### Calculated volume per atom and density of crystals of space group P3m1

For 13 crystals of space group P3m1, VASP calculations at the r2SCAN level give the volume per atom and density shown below. Mean atomic masses are fixed by the formulas and need no calculation.

| crystal | mean atomic mass (u) | volume per atom (Å³) | density (g/cm³) |
|---|---|---|---|
| In4SbAs3 | 101 | 30.16 | 5.55 |
| Ga4Sb3As | 90 | 27.33 | 5.46 |
| Cd2SeS | 84 | 27.21 | 5.12 |
| Ga4Sb3P | 84 | 26.65 | 5.26 |
| Ge5Sn | 80 | 24.92 | 5.35 |
| Ga4Sb3N | 82 | 24.41 | 5.60 |
| AlGa2As3 | 65 | 22.80 | 4.75 |
| In2AsN | 80 | 21.48 | 6.16 |
| Al2GaP3 | 36 | 20.41 | 2.94 |
| Ga2BAs3 | 63 | 19.71 | 5.26 |
| ZnS | 49 | 19.56 | 4.14 |
| Al2InN3 | 35 | 12.06 | 4.84 |
| GaAl3N4 | 26 | 10.65 | 4.03 |

- Volume per atom ranges from 10.65 Å³ for GaAl3N4 to 30.16 Å³ for In4SbAs3.
- As volume per atom rises, mean atomic mass mostly rises too.
- Ge5Sn and Ga4Sb3N break the pattern. The volume per atom of Ge5Sn is larger (24.92 Å³ against 24.41 Å³), but its mean atomic mass is lower (80 u against 82 u).